**Crystals that contain hafnium: elastic constant C33 and volume per atom**

The table lists elastic constant C33 and volume per atom for 7 crystals that contain hafnium. I calculated all values with PET-MAD-S 1.6 in UPET.

| crystal | structure | C33 (GPa) | volume per atom (Å³) |
|---|---|---|---|
| Zr3HfN4 | P4/mmm | 484 | 12.033 |
| HfAl2 | P6/mmm | 216 | 17.435 |
| HfTaV4 | R-3m | 193 | 15.622 |
| HfNb3N4 | R-3m | 312 | 11.012 |
| HfTaAl2 | P3m1 | 249 | 18.021 |
| HfNbC2 | P-6m2 | 324 | 11.890 |
| Hf3Al2WC2 | P3m1 | 274 | 15.440 |

Where the volume per atom is larger, the elastic constant C33 is mostly lower. Zr3HfN4 and HfNb3N4 go against this. Zr3HfN4 has the larger volume per atom (12.033 Å³ against 11.012 Å³), yet its elastic constant C33 is higher: 484 GPa against 312 GPa.